# Table of volume per atom, density and density of states near the Fermi level: crystals of space group P6_3/mmc

For 8 crystals of space group P6_3/mmc, the table shows volume per atom, density and density of states near the Fermi level. These are results of PBEsol calculations run in SIESTA 5.4.2. Unlike the other columns, mean atomic mass follows from the formula alone.

```
crystal  mean atomic mass (u)  volume per atom (Å³)  density (g/cm³)  DOS within 0.2 eV of the Fermi level (states/eV per atom)
Zr3C2                   59.54                  15.5            6.392                                                        0.2
Nb2PC                   57.20                  13.4            7.098                                                        0.3
AgBC                    43.56                  10.2            7.099                                                        0.1
Ni2Si                   48.49                  10.7            7.529                                                        0.6
Mo2AlN                  58.22                  12.7            7.642                                                        0.8
YTaN2                   74.47                  11.9           10.413                                                        0.0
TaP                    105.96                  15.6           11.270                                                        0.5
Hf3C2                  111.90                  14.9           12.508                                                        0.2
```

TaP has the largest volume per atom in the table, at 15.6 Å³, and AgBC the smallest, at 10.2 Å³. A larger volume per atom tends to go with a higher mean atomic mass, though not in every case. Not every pair follows the tendency. Nb2PC has a larger volume per atom than YTaN2 (13.4 Å³ and 11.9 Å³), but its mean atomic mass is lower (57.20 u and 74.47 u).